Listed below are 6 crystals of space group Immm that contain oxygen with their minimum direct gap, formation energy and mean nearest-neighbour distance, all calculated with PBEsol using SIESTA.

```
crystal   minimum direct gap (eV)  formation energy (eV/atom)  mean nearest-neighbour distance (Å)
ZnPb2O3                      0.71                      -1.153                                2.196
Na2NiO2                      0.88                      -1.248                                2.057
Li2PdO2                      1.72                      -1.506                                1.962
Mg3Cd2O5                     1.82                      -2.234                                2.149
Mg3Zn2O5                     3.01                      -2.422                                2.108
Mg2ZnO3                      3.47                      -2.432                                2.115
```

Of all entries, Mg2ZnO3 has the largest minimum direct gap (3.47 eV) and ZnPb2O3 the smallest minimum direct gap (0.71 eV). Without exception, the crystal ranked highest in the formation energy ranks lowest in the minimum direct gap, and so on down the list. Averaged over the 3 crystals that contain magnesium, the minimum direct gap is 2.77 eV. The remaining crystals average 1.10 eV.